## Calculated band gaps for crystals of space group I-42m

The numbers below are calculated, not measured: band gaps for 8 crystals of space group I-42m, obtained with r2SCAN in GPAW. The crystal structures were relaxed beforehand with PBEsol, not with the method used for these values. The mean atomic mass isn't a calculated result. It follows directly from the chemical formula.

| crystal | mean atomic mass (u) | band gap (eV) |
|---|---|---|
| TiAu4S4 | 107 | 0.232 |
| Mn2GaAgTe4 | 100 | 0.000 |
| GaIn3Se4 | 91 | 0.000 |
| Cu2ZnSnSe4 | 78 | 0.000 |
| TiAg4S4 | 68 | 1.531 |
| ZnCu2GeS4 | 49 | 0.766 |
| TiCu4S4 | 48 | 1.597 |
| MgZn2CdO4 | 41 | 1.316 |

The band gap drops step by step along TiCu4S4 1.597 eV, TiAg4S4 1.531 eV, TiAu4S4 0.232 eV, where only one element changes down a single group. As a rough rule, crystals with a larger band gap here tend to have a lower mean atomic mass, though not in every case. For TiAu4S4 and GaIn3Se4, the band gap is 0.232 eV and 0.000 eV, and the mean atomic mass is 107 u and 91 u. Here the crystal with the larger band gap has the higher mean atomic mass, against the tendency.